## Crystals that contain zinc: mean nearest-neighbour distance, density and formation energy

For 14 crystals that contain zinc we tabulate the mean nearest-neighbour distance, density and formation energy. These are computed results, obtained with PET-OMat-S+D3(BJ) using UPET.

| crystal | mean nearest-neighbour distance (Å) | density (g/cm³) | formation energy (eV/atom) |
|---|---|---|---|
| ScZn2CuS4 (I-42m) | 2.324 | 3.82 | −1.0243 |
| MgZnCd2S4 (P3m1) | 2.424 | 4.00 | −0.9157 |
| ZnS (wurtzite) | 2.330 | 4.15 | −0.8722 |
| CdZnS2 (P-4m2) | 2.393 | 4.53 | −0.7634 |
| MgZnTe2 (P3m1) | 2.677 | 4.67 | −0.5765 |
| Zn7Se3S4 (R3m) | 2.359 | 4.69 | −0.7701 |
| Zn10Te3SeS6 (P1) | 2.386 | 4.91 | −0.6764 |
| Zn3Cd3Te4S2 (Pm) | 2.546 | 5.46 | −0.4481 |
| Zn2TeSe (Pm) | 2.500 | 5.53 | −0.5068 |
| Zn5Te4Se (Imm2) | 2.564 | 5.63 | −0.4333 |
| Zn4BeCdHg2Te4Se4 (Fmm2) | 2.484 | 6.25 | −0.3814 |
| ZnSe (NiAs type) | 2.654 | 6.41 | −0.4022 |
| HgZnTe2 (P3m1) | 2.713 | 6.84 | −0.2142 |
| ZnHg3Se4 (Cm) | 2.564 | 7.37 | −0.2599 |

For the mean nearest-neighbour distance, the extremes are HgZnTe2 (2.713 Å) and ScZn2CuS4 (2.324 Å), the former being the largest and the latter the smallest. There is a tendency, rather than a strict rule, for a larger mean nearest-neighbour distance to accompany a higher formation energy. The trend does not hold for MgZnTe2 and Zn4BeCdHg2Te4Se4. Although the mean nearest-neighbour distance of MgZnTe2 is larger (2.677 Å against 2.484 Å), its formation energy of −0.5765 eV/atom is lower than the −0.3814 eV/atom of Zn4BeCdHg2Te4Se4.